**Table of mean nearest-neighbour distance and work function for films with (100) faces that contain nickel**

The mean nearest-neighbour distance and work function given here for 12 films with (100) faces that contain nickel are results of r2SCAN calculations carried out with VASP.

| crystal | crystal structure | film | mean nearest-neighbour distance (Å) | work function (eV) |
|---|---|---|---|---|
| Al3Ni2Ru(100) | Cmmm | 6.1 Å | 2.473 | 4.849 |
| NiAg2Sn(100) | P4/nmm | 4.2 Å | 2.626 | 4.214 |
| NiPdSiGe(100) | Pmn2_1 | 8.3 Å | 2.330 | 4.674 |
| LaNiBN(100) | P4/nmm | 3.7 Å | 1.826 | 2.653 |
| NbNi3(100) | Pmmn | 4.2 Å | 2.429 | 4.809 |
| Co2NiSi6(100) | I4/mmm | 7.5 Å | 2.293 | 5.120 |
| CoNiSi2(100) | P2_1 | 4.4 Å | 2.264 | 4.777 |
| NiCu2Ag(100) | I-4m2 | 5.5 Å | 2.545 | 4.628 |
| NiRuMo(100) | C2/m | 9.3 Å | 2.472 | 4.415 |
| ZnAl4Ni(100) | I422 | 6.0 Å | 2.389 | 4.427 |
| NiCu6(100) | C2/m | 8.3 Å | 2.457 | 4.584 |
| AlNi(100) | C2/m | 21.4 Å | 2.430 | 4.544 |

No clear relation between the mean nearest-neighbour distance and the work function is seen in this table. A mean nearest-neighbour distance of 2.626 Å is calculated for NiAg2Sn(100), the largest value in the table. The smallest, 1.826 Å, belongs to LaNiBN(100).